Crystals of space group I4/mmm: density and volume per atom

Below are the density and volume per atom of 10 crystals of space group I4/mmm. They come from PBE+rVV10L calculations in VASP. The mean atomic mass comes from the chemical formula, not from the calculations.

| crystal | mean atomic mass (u) | density (g/cm³) | volume per atom (Å³) |
|---|---|---|---|
| Hf2Au | 184.65 | 15.086 | 20.3 |
| W | 183.84 | 18.612 | 16.4 |
| Bi4As | 182.17 | 10.570 | 28.6 |
| GaIn2 | 99.79 | 6.912 | 24.0 |
| NbGa3 | 75.52 | 7.889 | 15.9 |
| ScCu2 | 57.35 | 6.306 | 15.1 |
| Fe | 55.84 | 8.713 | 10.6 |
| MoN | 54.98 | 7.794 | 11.7 |
| Sc2InN3 | 41.13 | 5.707 | 12.0 |
| Sc2AlN3 | 26.49 | 4.151 | 10.6 |

- In most cases, a larger volume per atom goes with a higher mean atomic mass.
- An exception is Bi4As. Its volume per atom of 28.6 Å³ is larger than the 20.3 Å³ of Hf2Au. Its mean atomic mass of 182.17 u is lower than the 184.65 u of Hf2Au.
- Likewise, GaIn2 has a larger volume per atom than W (24.0 Å³ vs. 16.4 Å³) but a lower mean atomic mass (99.79 u vs. 183.84 u).
- The 3 crystals that contain nitrogen have a mean volume per atom of 11.4 Å³. The others have a mean of 18.7 Å³.